For 6 point defects in crystals that contain nitrogen, the change in volume per atom and gap between filled and empty levels were calculated with the unnamed plane-wave code at the rVV10 level and are given in the table.

| crystal | crystal structure | defect | change in volume (%) | gap between filled and empty levels (eV) |
|---|---|---|---|---|
| BN | P6_3/mmc | 12.5% Ga | 1.8 | 1.954 |
| HgCN2 | P2_1/c | 25% Zn | -7.1 | 1.681 |
| AlB6N7 | R3 | C-doped, cell of 56 atoms | 1.0 | 1.092 |
| AlB5N6 | Cm | Se-doped, cell of 36 atoms | 3.9 | 0.838 |
| PdN2O6 | P2_1/c | Si-doped, cell of 36 atoms | 2.8 | 0.223 |
| AgNO2 | Imm2 | Si-doped, cell of 32 atoms | 3.0 | 0.000 |

Of all crystals in the table, Se-doped AlB5N6 has the largest change in volume per atom, at 3.9 %. HgCN2 with 25% Zn has the smallest, at -7.1 %. For most crystals in the table, a larger gap between filled and empty levels corresponds to a smaller change in volume per atom. This does not hold for BN with 12.5% Ga and HgCN2 with 25% Zn: BN with 12.5% Ga has the larger gap between filled and empty levels of the two, 1.954 eV compared with 1.681 eV, while its change in volume per atom of 1.8 % is larger than the -7.1 % of HgCN2 with 25% Zn.